## Crystals that contain calcium: densities of states near the Fermi level

The densities of states near the Fermi level given here for 8 crystals that contain calcium come from PBE calculations in GPAW. The structures used here are those relaxed with LDA. Unlike the other columns, the mean atomic mass comes from the formula alone.

| crystal | structure | DOS within 0.2 eV of the Fermi level (states/eV per atom) | mean atomic mass (u) |
|---|---|---|---|
| CaNbSO2 | P4/mmm | 0.3 | 39 |
| CaAg3 | I4/mmm | 0.4 | 91 |
| CaGe | Cmcm | 0.4 | 56 |
| CaHfPt2 | Amm2 | 0.5 | 152 |
| SrCaRu2O6 | Imm2 | 0.6 | 43 |
| CaRu2PbO6 | I-42m | 0.7 | 55 |
| BaCaRu2O6 | I-42m | 0.8 | 48 |
| SrCaRu2O6 | I-42m | 0.8 | 43 |

The density of states near the Fermi level averages 0.7 states/eV per atom among the 4 crystals that contain ruthenium and 0.4 states/eV per atom among the others. The density of states near the Fermi level and the mean atomic mass show no clear relation in this table.